For 15 crystals that contain platinum, the table gives maximum atomic spin moments as calculated with PBE in Quantum ESPRESSO 7.5. Mean atomic masses are taken from the formulas, not from the calculations. Such calculations leave open whether all of these crystals can be made. Several exist only on paper.

\begin{tabular}{lrrr}
\hline
crystal & structure & mean atomic mass (u) & max. spin moment of an atom (μB) \\
\hline
Mn6CuPt5 & Pmmm & 114.05 & 3.82 \\
MnFeNiPt & P4mm & 91.14 & 3.55 \\
MnFeNi9Pt & P3m1 & 69.51 & 3.34 \\
FeCoPt2 & Cmmm & 126.23 & 3.10 \\
FeCo3Pt3Mo & P-4m2 & 114.23 & 3.01 \\
MnCo9PdPt & P3m1 & 73.90 & 3.00 \\
FeNi2Pt & P2/m & 92.08 & 2.94 \\
FeNiPt2 & R3m & 126.17 & 2.92 \\
FeNi2Pt & P-6m2 & 92.08 & 2.72 \\
CoPd2Pt & Cm & 116.71 & 2.17 \\
Co2Ni6Pd3Pt & Pmm2 & 82.03 & 2.01 \\
CoCu2Pt & Cmmm & 95.28 & 1.90 \\
CoNiPtRu & Pmmm & 103.44 & 1.85 \\
Al2Ni3Pt3 & Pmmm & 101.91 & 0.41 \\
NiPt2RuSi4 & Pm & 82.78 & 0.21 \\
\hline
\end{tabular}

The maximum atomic spin moment ranges from 0.21 μB for NiPt2RuSi4 to 3.82 μB for Mn6CuPt5. In this table, maximum atomic spin moment and mean atomic mass show no clear relation.